### Calculated formation energy, net spin moment per atom and density of states near the Fermi level of crystals that contain molybdenum

Listed are 12 crystals that contain molybdenum with their formation energy, net spin moment per atom and density of states near the Fermi level, as calculated by r2SCAN in the unnamed plane-wave code.

| crystal | structure | formation energy (eV/atom) | net moment per atom (μB) | DOS within 0.2 eV of the Fermi level (states/eV per atom) |
|---|---|---|---|---|
| NbCo6Mo | P4/mmm | 0.08 | 0.680 | 0.858 |
| CoMo | CsCl type | 0.18 | 1.264 | 0.763 |
| NbCo4Mo | C2/m | 0.11 | 0.861 | 0.738 |
| Co5RhMo2 | Amm2 | 0.06 | 0.489 | 0.593 |
| Ba2CoMoO6 | Fm-3m | −2.49 | 0.300 | 0.463 |
| TaCrMoC3 | P3m1 | −0.21 | 0.368 | 0.449 |
| CrMoC2 | P4/mmm | 0.04 | 0.505 | 0.334 |
| Sr2MnMoO6 | Fm-3m | −2.66 | 0.402 | 0.325 |
| NiMoO3 | R-3 | −1.63 | 0.204 | 0.299 |
| K2IrMoO6 | P4/mmm | −1.70 | 0.100 | 0.236 |
| Sr2CrMoO6 | Fm-3m | −2.78 | 0.200 | 0.225 |
| Ba2FeMoO6 | Fm-3m | −2.58 | 0.400 | 0.178 |

The net spin moment per atom and the formation energy tend to rise together, with a larger net spin moment per atom usually accompanied by a higher formation energy. One departure from this is found for Sr2MnMoO6 compared with NiMoO3. The net spin moment per atom is larger for Sr2MnMoO6 (0.402 μB against 0.204 μB), but the formation energy is lower (−2.66 eV/atom against −1.63 eV/atom).

A further exception is found for Ba2FeMoO6 and K2IrMoO6: Ba2FeMoO6 has the larger net spin moment per atom (0.400 μB against 0.100 μB), yet its formation energy is lower (−2.58 eV/atom against −1.70 eV/atom). The largest net spin moment per atom in the table is found for CoMo (1.264 μB), the smallest for K2IrMoO6 (0.100 μB). If the table is divided, the 6 crystals that contain oxygen give a mean net spin moment per atom of 0.268 μB, and the others give 0.695 μB.